### Crystals that contain ruthenium: Young's modulus, longitudinal speed of sound, Debye temperature and volume per atom

We calculated the Young's modulus, longitudinal speed of sound, Debye temperature and volume per atom of 7 crystals that contain ruthenium. The method was PET-MAD-S 1.6, and the program was UPET.

```
crystal        structure  Young's modulus (GPa)  longitudinal speed of sound (km/s)  elastic Debye temperature (K)  volume per atom (Å³)
Sc3Ru2            P6_3/m                   80.1                                 5.0                            282                19.810
TiCuRu2           P4/mmm                  154.5                                 5.3                            342                13.702
TiNbRu2          Heusler                  226.1                                 5.6                            412                15.357
RuSi               P2_13                  183.3                                 5.6                            413                13.117
Ti2Al2RhIrRu2       I4mm                  274.6                                 5.9                            463                14.052
Al2RhRu          Heusler                  277.5                                 6.5                            516                13.270
Al4Co3Ru           Im-3m                  337.9                                 7.5                            658                11.878
```

The Debye temperature of Al4Co3Ru is the highest in this set, at 658 K. At the other end, Sc3Ru2 has a Debye temperature of 282 K. There is a tendency for longitudinal speed of sound and Debye temperature to move in the same direction. Crystals with a higher longitudinal speed of sound mostly show a higher Debye temperature.